Sheets that contain selenium: computed electron affinity, ionisation energy and minimum direct gap

Calculated values of the electron affinity, ionisation energy and minimum direct gap are reported for 6 sheets that contain selenium. All calculations were performed with GPAW 26.7.0 at the PBEsol level. The geometries used here were obtained from an earlier relaxation with rev-vdW-DF2.

```json
[
  {"crystal": "PbSe", "form": "4 layers", "electron affinity (eV)": 3.662, "ionisation energy (eV)": 4.48, "minimum direct gap (eV)": 0.825},
  {"crystal": "GeSe", "form": "4 layers", "electron affinity (eV)": 3.752, "ionisation energy (eV)": 4.57, "minimum direct gap (eV)": 0.848},
  {"crystal": "Sn4SeS3", "form": "single layer", "electron affinity (eV)": 3.457, "ionisation energy (eV)": 4.34, "minimum direct gap (eV)": 1.054},
  {"crystal": "GeSnSe2", "form": "single layer", "electron affinity (eV)": 4.048, "ionisation energy (eV)": 4.81, "minimum direct gap (eV)": 1.105},
  {"crystal": "WMoTe3Se", "form": "2 layers", "electron affinity (eV)": 3.723, "ionisation energy (eV)": 4.60, "minimum direct gap (eV)": 1.118},
  {"crystal": "WMoTe2Se2", "form": "single layer", "electron affinity (eV)": 3.685, "ionisation energy (eV)": 4.96, "minimum direct gap (eV)": 1.272}
]
```

The largest minimum direct gap is found for WMoTe2Se2 (1.272 eV), the smallest for PbSe (0.825 eV). A larger minimum direct gap is generally accompanied by a higher ionisation energy, although the trend is not strict. This tendency is not followed by Sn4SeS3 and PbSe. Although the minimum direct gap of Sn4SeS3 is larger (1.054 eV against 0.825 eV), its ionisation energy of 4.34 eV is lower than the 4.48 eV of PbSe.